The following table gives calculated net spin moments per atom for 12 crystals that contain gadolinium. The calculations used PBE and were carried out with PySCF 2.15.1. The crystal structures were relaxed beforehand with PBEsol. Mean atomic masses are included for reference. They follow from the formula of each crystal.

| crystal | structure | mean atomic mass (u) | net moment per atom (μB) |
|---|---|---|---|
| GdIn | CsCl type | 136 | 3.63 |
| GdS | rock salt | 95 | 3.57 |
| Gd2SeO2 | P-3m1 | 85 | 2.80 |
| Gd2O3 | P6/mmm | 72 | 2.80 |
| GdCo5 | P6/mmm | 75 | 2.37 |
| GdPtBi | half-Heusler | 187 | 2.34 |
| GdYN2 | P-6m2 | 69 | 1.75 |
| GdRh3B | Pm-3m | 95 | 1.37 |
| LaGdPd4 | F-43m | 120 | 1.20 |
| LaGdPt4 | F-43m | 179 | 1.19 |
| GdB6 | Pm-3m | 32 | 1.01 |
| GdSn3 | Cu3Au type | 128 | 0.00 |

Values of the net spin moment per atom lie between 0.00 μB, for GdSn3, and 3.63 μB, for GdIn. These data do not suggest a clear dependence of the net spin moment per atom on the mean atomic mass.